The table below lists the Young's modulus, elastic constant C12 and elastic constant C11 of 7 crystals of space group P4/mmm. I calculated all values with GAM in VASP 6.6.1.

```
crystal   Young's modulus (GPa)  C12 (GPa)  C11 (GPa)
NiPt2Sn                     226        125     243.47
HfIr                        199        114     279.12
NbAl3Ni2                    233         85     264.23
TaAl3Ni2                    238         77     282.45
VIr                         361         61     515.84
SrCa2SbN                     92         27      96.26
SrCa2AsN                     97         24     109.86
```

No crystal in the table has a Young's modulus above that of VIr (361 GPa) or below that of SrCa2SbN (92 GPa). On the whole, elastic constant C11 rises with Young's modulus in this table, though not in every case. Among the exceptions I count NiPt2Sn and HfIr. Here the crystal with the higher Young's modulus, NiPt2Sn (226 GPa against 199 GPa), has the lower elastic constant C11 (243.47 GPa against 279.12 GPa).